**Results for oxygen-doped crystals: distance to the site's neighbours and substitution energy**

In the table, calculated values of the distance to the site's neighbours and substitution energy are given for 7 oxygen-doped crystals. The calculations were performed with SevenNet 0.13.0 at the SevenNet-0+D3(BJ) level.

```
crystal     crystal structure                            defect  mean distance to neighbours (Å)  substitution energy (eV)
RbBr                rock salt         O-doped, cell of 32 atoms                             2.99                       2.7
Sn3N4                    P31c         O-doped, cell of 28 atoms                             2.11                      −2.9
ZnGeN2                    R3m         O-doped, cell of 28 atoms                             2.11                      −1.3
Al2Ga3InN6                 Cm         O-doped, cell of 24 atoms                             2.09                      −1.9
AlGa3P2N2                P3m1         O-doped, cell of 32 atoms                             2.15                      −2.3
BN                          –  O-doped, sheet, cell of 32 atoms                             1.49                      −1.8
GaAl3N4                    Pm         O-doped, cell of 32 atoms                             1.99                      −2.0
```

The extremes of the substitution energy are given by O-doped RbBr with 2.7 eV at the upper end and by O-doped Sn3N4 with −2.9 eV at the lower end. Within this table, the distance to the site's neighbours shows no recognisable trend with the substitution energy.

The energies given are for neutral defects, with atoms taken from or given to the pure elements.